**Computed maximum atomic spin moment and maximum gap near the Fermi level of point defects in crystals that contain gallium**

The table lists the maximum atomic spin moment and maximum gap near the Fermi level of 7 point defects in crystals that contain gallium, which we calculate with r2SCAN+D4 in the unnamed plane-wave code. We take the crystal structures as relaxed with PBEsol and do not relax them again.

```
crystal     crystal structure                                                                     defect  max. spin moment of an atom (μB)  max. gap near the Fermi level (eV)
Al2GaInN4               P-42m                                                 Si-doped, cell of 32 atoms                               0.2                                0.81
AlGaAg2S4                 I-4                                         Ag-on-S antisite, cell of 32 atoms                               0.1                                1.11
Al3GaIn2N6                 Cm                                                  C-doped, cell of 36 atoms                               0.4                                1.36
AlGa2InO6                  Cm                                 Ga vacancy (6-fold site), cell of 29 atoms                               0.7                                1.77
GaInO3                     R3                                                                   12.5% Zn                               0.1                                2.32
GaAlN2                     Cm  H interstitial, −1% biaxial strain in the (11-20) plane, cell of 33 atoms                               0.1                                2.42
LuGaO3                     Cm                                 Ga vacancy (4-fold site), cell of 29 atoms                               0.5                                2.65
```

In this table the maximum gap near the Fermi level and the maximum atomic spin moment show no clear relation.